We calculate the change in volume per atom and distance to the site's neighbours of 11 boron-doped crystals that contain germanium with PBEsol, using VASP, and collect the results in the table below.

```
crystal       crystal structure                     defect  change in volume (%)  mean distance to neighbours (Å)
Si3GeO8                      C2  B-doped, cell of 24 atoms                -6.101                            1.458
Mg4Si2GeSnN8                 P1  B-doped, cell of 32 atoms                -1.880                            1.606
Si2GeN4                  P2_1/m  B-doped, cell of 28 atoms                -2.381                            1.613
Si3GeC4                    P3m1  B-doped, cell of 32 atoms                 1.363                            1.956
Si3GeC2                   I-4m2  B-doped, cell of 30 atoms                 1.217                            1.974
Si8GeC3                    P3m1  B-doped, cell of 36 atoms                 0.888                            2.053
Si9Ge                      Imm2  B-doped, cell of 30 atoms                -3.152                            2.058
Si15Ge                     Amm2  B-doped, cell of 32 atoms                -2.877                            2.076
Si5Ge3                      R3m  B-doped, cell of 32 atoms                -2.854                            2.098
Si4Ge5Sn                     Cm  B-doped, cell of 30 atoms                -2.917                            2.123
SiGeSn2                   P-4m2  B-doped, cell of 32 atoms                -2.789                            2.303
```

The change in volume per atom and the distance to the site's neighbours show no clear relation in this table. Of all crystals listed, B-doped SiGeSn2 shows the largest distance to the site's neighbours, at 2.303 Å, while B-doped Si3GeO8 shows the smallest, at 1.458 Å.